The mean nearest-neighbour distance, linear thermal expansion coefficient at 300 K and longitudinal speed of sound of 16 crystals of space group R-3 were determined by PET-OMAD-S calculations in UPET and are presented below.

| crystal | mean nearest-neighbour distance (Å) | linear thermal expansion at 300 K (×10⁻⁶/K) | longitudinal speed of sound (km/s) |
|---|---|---|---|
| MgTiO3 | 1.8981 | 8.7 | 8.527 |
| MgGeO3 | 1.9023 | 7.4 | 7.817 |
| MgSnB2O6 | 1.5228 | 6.8 | 7.633 |
| CaSnB2O6 | 1.5472 | 6.3 | 6.947 |
| MgCdC2O6 | 1.4721 | 9.6 | 6.413 |
| CdTiO3 | 1.9446 | 8.3 | 6.223 |
| MgGeS3 | 2.4081 | 10.6 | 5.886 |
| CdGeO3 | 1.9549 | 8.2 | 5.861 |
| ZrCdO3 | 2.0806 | 8.4 | 5.666 |
| KSbO3 | 2.1259 | 14.7 | 4.971 |
| Pd3PtAs8 | 2.4549 | 9.2 | 4.892 |
| PdPt3As8 | 2.4518 | 8.2 | 4.816 |
| MgTiSe3 | 2.5587 | 14.3 | 4.503 |
| MgPdF6 | 1.9266 | 24.4 | 4.170 |
| Pd2PtTe6 | 2.7069 | 13.5 | 3.602 |
| PdPt2Te6 | 2.7049 | 16.8 | 3.426 |

The highest longitudinal speed of sound in the table, 8.527 km/s, belongs to MgTiO3, and the lowest, 3.426 km/s, to PdPt2Te6. Crystals with a higher longitudinal speed of sound tend to have a smaller mean nearest-neighbour distance. A counterexample is given by MgGeS3 and MgPdF6. With a longitudinal speed of sound of 5.886 km/s, MgGeS3 exceeds MgPdF6 (4.170 km/s) in this respect, but its mean nearest-neighbour distance, 2.4081 Å, is larger than the 1.9266 Å found for MgPdF6. The 5 crystals that contain palladium have a mean longitudinal speed of sound of 4.181 km/s, compared with 6.404 km/s for the remaining entries.